# Calculated ionisation energy and band gap for films with (100) faces

Values of ionisation energy and band gap for 7 films with (100) faces are given below. They were computed with GPAW 26.7.0 using HSE06@PBE. Before the property calculations, each structure was relaxed with PBEsol.

\begin{tabular}{lrrrr}
\hline
crystal & crystal structure & film & ionisation energy (eV) & band gap (eV) \\
\hline
CsInSe3(100) & P2\_1/c & 8.0 Å & 5.3 & 2.754 \\
GaIn2P3(100) & I-4m2 & 10.1 Å & 5.5 & 1.590 \\
Al3SbAs2(100) & Imm2 & 6.2 Å & 5.6 & 0.709 \\
GaInO3(100) & C2/m & 12.7 Å & 7.9 & 3.405 \\
MgSiO3(100) & C2/m & 6.2 Å & 9.1 & 6.705 \\
GaPO4(100) & I-4 & 4.9 Å & 9.6 & 4.876 \\
GeO2(100) & rutile & 17.7 Å & 9.7 & 3.647 \\
\hline
\end{tabular}

Ionisation energy: maximum 9.7 eV for GeO2(100), minimum 5.3 eV for CsInSe3(100). Crystals with a larger band gap tend to have a higher ionisation energy.

One exception: band gap is 2.754 eV for CsInSe3(100) and 0.709 eV for Al3SbAs2(100), while ionisation energy is 5.3 eV for CsInSe3(100) and 5.6 eV for Al3SbAs2(100), so the ionisation energy of CsInSe3(100) is lower despite its larger band gap. Mean ionisation energy: 9.1 eV for the 4 crystals that contain oxygen, 5.5 eV for the rest.